**Crystals that contain nitrogen and their volume per atom and elastic constant C11**

This table covers 13 crystals that contain nitrogen. It gives their volume per atom and elastic constant C11, calculated with r2SCAN. The program was the unnamed code.

```
crystal               volume per atom (Å³)  C11 (GPa)
Y3GaN4 (P-43m)                      16.377        151
Cu3N (ReO3 type)                    13.575        268
In5BN6 (P31m)                       13.453        259
Zr2HfC2N (P3m1)                     12.588        496
ScAlGa2N4 (P-42m)                   11.864        251
Lu2Si3N4O3 (P-42_1m)                11.425        328
NbN (I4_1md)                        10.870        726
NbMoCN (P3m1)                       10.653        506
Al5GaN6 (P31m)                      10.565        400
ScGaN2 (P4/mmm)                     10.525        447
WN (NiAs type)                      10.185        612
ZrTiVN3 (P3m1)                      10.047        479
MoN (NiAs type)                      9.957        585
```

There is a negative tendency. Where the elastic constant C11 is higher, the volume per atom is mostly smaller. An exception: NbN has a higher elastic constant C11 than ZrTiVN3 (726 GPa against 479 GPa). Its volume per atom is larger all the same (10.870 Å³ against 10.047 Å³). The mean elastic constant C11 is 312 GPa for the 4 crystals that contain gallium, and 473 GPa for the rest.